We calculated the formation energy, band gap and mean nearest-neighbour distance of 9 crystals that contain fluorine with rev-vdW-DF2, using VASP, and the results are listed below.

```
crystal    structure  formation energy (eV/atom)  band gap (eV)  mean nearest-neighbour distance (Å)
MnSb2F12         P-1                     -2.3485           1.33                                 1.94
GeSnI2F2        R-3m                     -1.2728           1.07                                 2.77
SnPbNF          Amm2                     -0.5751           0.54                                 2.31
CrFeBr3F3         R3                     -1.5466           0.51                                 2.16
CuBiNF          P3m1                     -0.2785           0.49                                 2.04
Sn2PF         Pmn2_1                     -0.8420           0.49                                 2.46
AgF2            Pbca                     -1.2042           0.00                                 2.10
CuBiNF           R3m                     -0.2276           0.00                                 2.35
CdSiAsF         P3m1                     -0.4883           0.00                                 2.36
```

If you compare pairs of crystals, the one with the higher formation energy mostly has the smaller band gap. The tendency does not hold for CuBiNF (P3m1) and AgF2. The formation energy of CuBiNF (P3m1) is -0.2785 eV/atom and that of AgF2 is -1.2042 eV/atom, but the band gap of CuBiNF (P3m1) (0.49 eV) is larger than that of AgF2 (0.00 eV).